Calculated values (WC, SIESTA 5.4.2) of the net spin moment per atom and mean nearest-neighbour distance are tabulated for 7 crystals that contain vanadium.

```
crystal          net moment per atom (μB)  mean nearest-neighbour distance (Å)
VSe (Cmcm)                           0.00                               2.5829
Zr2HfVS8 (C222)                      0.08                               2.4383
Hf3VO8 (Cmmm)                        0.08                               1.9945
Nb3VO8 (C222)                        0.05                               1.9675
Ti3VO8 (Cmmm)                        0.08                               1.9282
TiNbV2O8 (Pm)                        0.24                               1.9220
TiVO4 (P2_1)                         0.16                               1.8864
```

The largest mean nearest-neighbour distance in the table is found for VSe (2.5829 Å), the smallest for TiVO4 (1.8864 Å). A tendency is seen for the mean nearest-neighbour distance to be smaller in crystals whose net spin moment per atom is larger. An exception is Zr2HfVS8: its net spin moment per atom is larger than that of Nb3VO8 (0.08 μB against 0.05 μB), yet its mean nearest-neighbour distance is larger (2.4383 Å against 1.9675 Å).